For 8 point defects in crystals that contain oxygen, the maximum gap near the Fermi level and maximum atomic spin moment were calculated with HSE06 using the unnamed plane-wave code. The results are tabulated below. The calculations started from structures already relaxed with PBE.

```
crystal	crystal structure	defect	max. gap near the Fermi level (eV)	max. spin moment of an atom (μB)
AlFe2BiO6	R3	Ti-doped, cell of 40 atoms	1.90	4.0
LaCuO2	R-3m	Cu vacancy, −1.5% biaxial strain in the (0001) plane, cell of 27 atoms	3.73	0.2
Ti3GeO8	P2/m	Ti vacancy (site 1 of 2), cell of 47 atoms	2.07	0.7
V2MnFeO7	C2	O vacancy (site 2 of 4), cell of 32 atoms	0.76	4.1
Al3GaO6	R3	Al vacancy (site 3 of 3), cell of 69 atoms	5.00	0.5
Ba2MnO3	C2/c	O interstitial, cell of 25 atoms	2.07	3.9
AlGaO3	R32	Ga vacancy, cell of 39 atoms	3.64	0.6
BaZrO3	I4/mcm	La-doped, cell of 30 atoms	4.32	0.2
```

The maximum gap near the Fermi level ranged from 0.76 eV for the O vacancy in V2MnFeO7 up to 5.00 eV for the Al vacancy in Al3GaO6. In most cases, a crystal with a larger maximum atomic spin moment showed a smaller maximum gap near the Fermi level. The Al vacancy in Al3GaO6 and the Cu vacancy in LaCuO2 were one exception. Although the Al vacancy in Al3GaO6 had the larger maximum atomic spin moment (0.5 μB, against 0.2 μB for the Cu vacancy in LaCuO2), its maximum gap near the Fermi level of 5.00 eV was larger than the 3.73 eV of the Cu vacancy in LaCuO2.